Maximum shift of a host atom, gap between filled and empty levels and defect formation energy across point defects in crystals that contain yttrium

The table below has 7 point defects in crystals that contain yttrium in it. The columns are maximum shift of a host atom, gap between filled and empty levels and defect formation energy. None of it is measured. It all comes from PBE runs in VASP 6.6.1.

```
crystal    crystal structure                                            defect  max. shift of a host atom (Å)  gap between filled and empty levels (eV)  defect formation energy (eV)
LaYAl2O6                 R32                La-on-Y antisite, cell of 40 atoms                           0.11                                     4.432                        −0.056
YAlO3                     R3  Al-on-Y antisite (site 1 of 2), cell of 40 atoms                           0.24                                     3.925                         3.152
YAl2GaN4                P3m1                  O interstitial, cell of 33 atoms                           0.46                                     2.042                        −0.677
La2LuY3O9                 Cm         Y vacancy (site 2 of 3), cell of 29 atoms                           0.56                                     0.098                        12.247
La3YO6                  P3m1        La vacancy (site 1 of 3), cell of 29 atoms                           0.94                                     0.000                        12.234
Y2Sc3InN6                 Cm                  N interstitial, cell of 25 atoms                           0.60                                     0.000                         2.709
Li6LaYBi4               P2/m                 Li interstitial, cell of 25 atoms                           0.45                                     0.000                         0.646
```

Put the maximum shift of a host atom next to the gap between filled and empty levels. Mostly, when one goes up, the other goes down. But look at the Y vacancy in La2LuY3O9 and the Li interstitial in Li6LaYBi4. The Y vacancy in La2LuY3O9 has the larger maximum shift of a host atom, 0.56 Å against 0.45 Å. Yet its gap between filled and empty levels is larger: 0.098 eV against 0.000 eV.

The defect energies are for neutral defects. The reference is the pure elements, which the atoms are exchanged with.